Films that contain phosphorus: mean nearest-neighbour distance, ionisation energy and minimum direct gap

Table 1 lists the mean nearest-neighbour distance, ionisation energy and minimum direct gap of 17 films that contain phosphorus, calculated at the PBEsol level with VASP 6.6.1.

```
crystal           crystal structure                    film  mean nearest-neighbour distance (Å)  ionisation energy (eV)  minimum direct gap (eV)
In5SbP4(11-20)                  R3m                   8.5 Å                                 2.56                    5.02                     1.08
In2AsP(11-20)                   R3m                   8.5 Å                                 2.55                    5.07                     1.05
InP(110)                zinc blende                  14.5 Å                                 2.53                    5.18                     1.00
Ga2InAs2P(11-20)               P3m1                   8.1 Å                                 2.42                    5.08                     1.28
Sb2PClO(100)                 P4/nmm                   3.9 Å                                 2.38                    4.95                     0.74
Al2InP3(100)                   Imm2                   5.9 Å                                 2.37                    5.54                     0.74
Ga2SbP(11-20)                  P3m1                   4.1 Å                                 2.37                    5.37                     1.50
Al3Ga2As2P3(010)                 Cm                   7.8 Å                                 2.36                    5.44                     1.36
Al2GaAsP2(11-20)               P3m1                   7.8 Å                                 2.35                    5.49                     1.40
Al4GaAsP4(010)                   Cm                   7.8 Å                                 2.34                    5.61                     1.42
Ga2AsP(001)                    C2/m                   6.7 Å                                 2.34                    5.01                     0.62
Na3PS4(001)                       –  14 Å, S at the surface                                 2.34                    5.74                     2.39
Al3GaP4(010)                     Cm                   7.7 Å                                 2.32                    5.80                     1.79
GaP(11-20)                 wurtzite                   3.8 Å                                 2.28                    5.80                     1.95
ZnP2(001)                  P4_12_12                   4.6 Å                                 2.22                    5.05                     1.85
InBP2(11-20)                    R3m                   5.4 Å                                 2.07                    4.29                     0.44
Y3P3S2O10(100)                    –  10 Å, S at the surface                                 1.73                    5.50                     2.80
```

Across the table, minimum direct gap and ionisation energy broadly rise together. One departure from this trend involves ZnP2(001) and Al2InP3(100): although the minimum direct gap of ZnP2(001) is larger (1.85 eV versus 0.74 eV), its ionisation energy, 5.05 eV, is lower than that of Al2InP3(100), 5.54 eV. Averaged over the 5 crystals that contain aluminium, the ionisation energy is 5.58 eV. The remaining ones average 5.17 eV.